**Crystals of two elements: Fermi velocity, elastic constant C33 and elastic constant C13**

This table covers 15 crystals of two elements. The columns give Fermi velocity, elastic constant C33 and elastic constant C13, calculated with PBEsol in the unnamed code.

| crystal | mean Fermi velocity (×10⁵ m/s) | C33 (GPa) | C13 (GPa) |
|---|---|---|---|
| RhPb (NiAs type) | 7.401 | 207.0 | 104.0 |
| AlAu (R-3m) | 10.460 | 242.9 | 120.9 |
| LaLu (WC type) | 2.589 | 64.6 | 24.9 |
| GaCu2 (I4/mmm) | 10.620 | 197.8 | 124.3 |
| TaRe2 (CdI2 type) | 6.256 | 498.7 | 222.5 |
| AlMo (R-3m) | 5.839 | 344.7 | 101.3 |
| Ta3Mo (P4/mmm) | 5.482 | 309.9 | 178.8 |
| CuMo (R-3m) | 5.837 | 374.3 | 102.9 |
| TiW2 (I4/mmm) | 4.466 | 343.4 | 166.8 |
| In2Co (P4/mmm) | 4.784 | 227.4 | 65.3 |
| HfAl2 (P6/mmm) | 5.902 | 202.6 | 76.4 |
| TaPt2 (I4/mmm) | 5.142 | 497.6 | 190.1 |
| CoCu2 (I4/mmm) | 3.573 | 238.6 | 154.3 |
| TiCu (R-3m) | 3.372 | 259.3 | 87.7 |
| WAs2 (I4/mmm) | 5.601 | 66.0 | 64.4 |

TaRe2 has the highest elastic constant C33 in the table, 498.7 GPa. The lowest elastic constant C33 belongs to LaLu, with 64.6 GPa. Crystals with a higher elastic constant C33 mostly have a higher elastic constant C13 as well. AlMo and CoCu2 break the trend. The elastic constant C33 is higher for AlMo (344.7 GPa) than for CoCu2 (238.6 GPa). The elastic constant C13 is lower for AlMo (101.3 GPa) than for CoCu2 (154.3 GPa). TiCu and GaCu2 likewise do not follow the tendency. For TiCu, the elastic constant C33 is 259.3 GPa. For GaCu2, it is 197.8 GPa. The elastic constant C13 is 87.7 GPa for TiCu and 124.3 GPa for GaCu2. So TiCu has the higher elastic constant C33, but its elastic constant C13 is lower. The mean elastic constant C33 is 435.4 GPa for the 3 crystals that contain tantalum. It is 230.7 GPa for the rest.